Below are the ionisation energy, minimum direct gap and electron affinity for 18 films that contain tellurium. All values are my own calculations, done with WC in GPAW. I did not relax the structures with the method used for these numbers. They were relaxed with PBEsol first.

| crystal | crystal structure | film | ionisation energy (eV) | minimum direct gap (eV) | electron affinity (eV) |
|---|---|---|---|---|---|
| Zn2Cd2TeS3(11-20) | – | 8 Å, Te at the surface | 5.8 | 2.146 | 3.68 |
| Na3PTeS3(001) | – | 14 Å, Te at the surface | 5.6 | 1.639 | 3.99 |
| MgZnTe2(11-20) | P3m1 | 6.6 Å | 5.6 | 2.395 | 3.34 |
| Zn2TeS(11-20) | R3m | 8.1 Å | 5.5 | 1.909 | 3.58 |
| Mg2ZnHg2Te5(010) | Cm | 4.5 Å | 5.4 | 2.087 | 3.33 |
| TeO2(101) | P4_12_12 | 4.1 Å | 5.3 | 2.035 | 3.31 |
| CdTe(10-10) | wurtzite | 15.8 Å | 5.3 | 1.150 | 4.14 |
| Mg3HgTe2S2(11-20) | P3m1 | 10.8 Å | 5.3 | 1.517 | 3.76 |
| Mg3Te2S(11-20) | P-3m1 | 4.0 Å | 5.2 | 1.679 | 3.53 |
| HgCdTe2(11-20) | R3m | 9.2 Å | 5.0 | 1.013 | 4.03 |
| InTe(110) | C2/m | 12.4 Å | 5.0 | 0.622 | 4.79 |
| Sb4Te5Se(010) | C2/m | 4.2 Å | 4.8 | 1.138 | 3.70 |
| Hg2TeSe(110) | – | 9 Å, Te at the surface | 4.8 | 0.479 | 4.32 |
| Ge3TeSeS(11-20) | P3m1 | 7.9 Å | 4.7 | 0.888 | 3.96 |
| Ga10Hg5Te4Se6(010) | – | 9 Å, Te at the surface | 4.7 | 0.512 | 4.21 |
| Sb4Te3Se3(010) | C2/m | 4.1 Å | 4.6 | 1.377 | 3.30 |
| SnPbTe2(11-20) | R-3m | 4.5 Å | 4.5 | 0.997 | 3.54 |
| Sn2Pb3Te3Se2(010) | Imm2 | 12.5 Å | 4.2 | 0.537 | 3.66 |

Of all entries, InTe(110) comes out with the largest electron affinity (4.79 eV). The smallest electron affinity is that of Sb4Te3Se3(010), at 3.30 eV. On the whole, the minimum direct gap is smaller where the electron affinity is larger. I note Zn2Cd2TeS3(11-20) against Sb4Te3Se3(010) as an exception: the electron affinity is 3.68 eV vs. 3.30 eV, so the electron affinity of Zn2Cd2TeS3(11-20) is larger, while its minimum direct gap, 2.146 eV, is larger than the 1.377 eV I get for Sb4Te3Se3(010). Zn2TeS(11-20) and SnPbTe2(11-20) have nearly the same electron affinity (3.58 eV and 3.54 eV) but clearly different minimum direct gaps: 1.909 eV and 0.997 eV.